# Point defects in crystals that contain silver: distance to the site's neighbours and change in volume per atom

For 9 point defects in crystals that contain silver we compute the distance to the site's neighbours and change in volume per atom with MACE-MPA-0, using MACE, and collect the results in the table below.

```
crystal    crystal structure                                           defect  mean distance to neighbours (Å)  change in volume (%)
BeAg2SnS4                I-4                       Ge-doped, cell of 32 atoms                            2.269                −1.759
AlAgSeS                  R3m   25% Zn, +3% biaxial strain in the (0001) plane                            2.272                 0.472
AgBr                wurtzite                       Te-doped, cell of 48 atoms                            2.681                 0.224
Cu2AgPt                 Pmm2                                         6.25% Mn                            2.731                 0.568
Li4AgCl5              I4/mmm                                           20% Se                            2.824                 5.598
Al3Ag                 P4/mmm  4.17% Si, −1% biaxial strain in the (001) plane                            2.855                −0.136
In4CuAg                 I422                       Mg-doped, cell of 24 atoms                            2.930                 0.880
LiAg2Sn              Heusler                                         12.5% Cd                            2.941                 1.972
InAg3                   C2/m                                         16.7% Pb                            3.145                 1.713
```

Li4AgCl5 with 20% Se shows the largest change in volume per atom in the table (5.598 %), while Ge-doped BeAg2SnS4 shows the smallest (−1.759 %). A larger distance to the site's neighbours tends to go with a larger change in volume per atom in this table. Compare Al3Ag with 4.17% Si with AlAgSeS with 25% Zn. The distance to the site's neighbours of Al3Ag with 4.17% Si is larger (2.855 Å against 2.272 Å), while its change in volume per atom is smaller (−0.136 % against 0.472 %). Li4AgCl5 with 20% Se and Al3Ag with 4.17% Si have nearly the same distance to the site's neighbours, 2.824 Å and 2.855 Å, yet their change in volume per atom differs clearly: 5.598 % against −0.136 %.